Maximum atomic spin moment and density of states near the Fermi level of films that contain vanadium

The table below lists maximum atomic spin moment and density of states near the Fermi level for 12 films that contain vanadium. All values are calculated, using PBEsol in VASP 6.6.1. All crystal structures come from an earlier relaxation with PBE.

| crystal | crystal structure | film | max. spin moment of an atom (μB) | DOS within 0.2 eV of the Fermi level (states/eV per atom) |
|---|---|---|---|---|
| VO2(001) | rutile | 4.3 Å | 0.81 | 0.394 |
| TiVO4(100) | I-4m2 | 7.5 Å | 1.03 | 0.395 |
| V2SO3(100) | – | 9 Å, S at the surface | 1.40 | 0.404 |
| Sr2VO4(001) | I4/mmm | 6.4 Å | 0.69 | 0.410 |
| V2SeO3(100) | – | 9 Å, Se at the surface | 1.42 | 0.455 |
| V3Al2Fe5(110) | – | 10 Å, Al at the surface | 1.04 | 0.622 |
| TiVGe4(110) | F222 | 8.6 Å | 1.45 | 0.633 |
| VAl3(100) | I4/mmm | 5.7 Å | 0.68 | 0.703 |
| Ta4V2C3(10-10) | – | 8 Å, V at the surface | 1.27 | 0.724 |
| Ti2V3Fe5(110) | – | 10 Å, Ti at the surface | 0.53 | 0.950 |
| VPt3(111) | Cu3Au type | 13.6 Å | 1.40 | 1.200 |
| Nb3V2Cr(010) | – | 14 Å, Cr at the surface | 0.67 | 1.423 |

Of all these crystals, Nb3V2Cr(010) has the highest density of states near the Fermi level and VO2(001) the lowest. The values are 1.423 states/eV per atom and 0.394 states/eV per atom. Sorting by maximum atomic spin moment doesn't put the densities of states near the Fermi level in any clear order.